**Calculated formation energy, band gap and volume per atom for crystals of space group P3m1 that contain nitrogen**

The table below lists 6 crystals of space group P3m1 that contain nitrogen with their formation energy, band gap and volume per atom. All of these values come from SCAN calculations run in VASP.

| crystal | formation energy (eV/atom) | band gap (eV) | volume per atom (Å³) |
|---|---|---|---|
| GaB2PN2 | -0.4713 | 1.04 | 9.72 |
| InB2PN2 | -0.1753 | 0.63 | 11.05 |
| AlB2PN2 | -0.7538 | 0.34 | 9.51 |
| GaIn3N4 | -0.1697 | 0.21 | 14.51 |
| In2PN | -0.0205 | 0.00 | 20.23 |
| In3AsPN | -0.0562 | 0.00 | 22.81 |

In the series AlB2PN2 0.34 eV, GaB2PN2 1.04 eV, InB2PN2 0.63 eV we swap one element for the next one down its group, and the band gap doesn't follow a steady rise or fall. Roughly speaking, the crystals with the larger band gap are the ones with the smaller volume per atom, though there are exceptions. GaB2PN2 and AlB2PN2 go against the trend. GaB2PN2 has the larger band gap of the two (1.04 eV versus 0.34 eV), but its volume per atom of 9.72 Å³ is larger than the 9.51 Å³ we get for AlB2PN2. If we split the table, the 3 crystals that contain boron average 0.67 eV in band gap, and the others average 0.07 eV.